### Table of formation energy and volume per atom: crystals of space group Immm

The formation energy and volume per atom of 20 crystals of space group Immm were computed in VASP at the PBE level and are listed here. Of the quantities shown, the mean atomic mass is the one set by the formula alone.

| crystal | mean atomic mass (u) | formation energy (eV/atom) | volume per atom (Å³) |
|---|---|---|---|
| Hf3Si4N7 | 53.3 | -0.47 | 9.9 |
| Hf2TiO6 | 55.6 | -3.22 | 10.4 |
| VNi2 | 56.1 | -0.25 | 11.5 |
| Sc3NiB4 | 29.6 | -0.29 | 13.0 |
| YFe10Mo2 | 64.6 | -0.01 | 13.2 |
| Mg3Sn2O5 | 39.0 | -2.02 | 13.3 |
| PrFe6Ni4Re2 | 83.3 | 0.00 | 13.3 |
| ErAl6Fe6 | 51.1 | -0.39 | 14.0 |
| HoAl6Fe6 | 50.9 | -0.39 | 14.0 |
| TbGa6Fe6 | 70.2 | -0.31 | 14.3 |
| Y3Ni4Si4 | 55.8 | -0.79 | 16.0 |
| Tb2HoNi4Ge4 | 91.6 | -0.72 | 16.9 |
| ZrNiGe2 | 73.8 | -0.30 | 17.2 |
| Cu3BrCl2 | 56.9 | -0.20 | 17.9 |
| La3Ga9Ni2 | 83.0 | -0.56 | 19.5 |
| Ti5MnSn5 | 80.7 | -0.23 | 19.6 |
| Ag3BrCl2 | 79.1 | -0.42 | 23.0 |
| Tb6InCo2 | 131.8 | -0.26 | 25.4 |
| Sm6Co2Sn | 126.5 | -0.27 | 26.8 |
| Ba3SrBi2 | 152.9 | -0.79 | 45.1 |

At 0.00 eV/atom, the formation energy of PrFe6Ni4Re2 is the highest in the set, and at -3.22 eV/atom, that of Hf2TiO6 is the lowest. No clear link between the mean atomic mass and the formation energy appears in these data. The mean atomic mass barely differs between Hf2TiO6 (55.6 u) and Y3Ni4Si4 (55.8 u), while the formation energy does: -3.22 eV/atom against -0.79 eV/atom.